For 7 crystals of space group P4/mmm I calculated the density and volume per atom with PBE, running the calculations in the unnamed plane-wave code. The results are in the table that follows. Unlike the other columns, the mean atomic mass follows from the formula alone.

\begin{tabular}{lrrr}
\hline
crystal & mean atomic mass (u) & density (g/cm³) & volume per atom (Å³) \\
\hline
TlAgS2 & 94 & 6.8 & 23.1 \\
Ta3AlN4 & 78 & 12.5 & 10.4 \\
Ca2Al2O & 30 & 1.9 & 25.9 \\
LiSe4 & 65 & 4.1 & 25.9 \\
WMo5 & 111 & 11.6 & 15.9 \\
InPtB4 & 59 & 6.3 & 15.4 \\
Al2P3 & 29 & 2.9 & 16.6 \\
\hline
\end{tabular}

Crystals with a higher density mostly have a smaller volume per atom. The tendency does not hold for TlAgS2 and InPtB4. The density of TlAgS2 is 6.8 g/cm³ and that of InPtB4 is 6.3 g/cm³, but the volume per atom of TlAgS2, 23.1 Å³, is larger than the 15.4 Å³ of InPtB4. Although each atom of TlAgS2 takes up more room than in InPtB4, TlAgS2 is denser. This follows from its heavier atoms: the mean atomic mass is 94 u, compared with 59 u.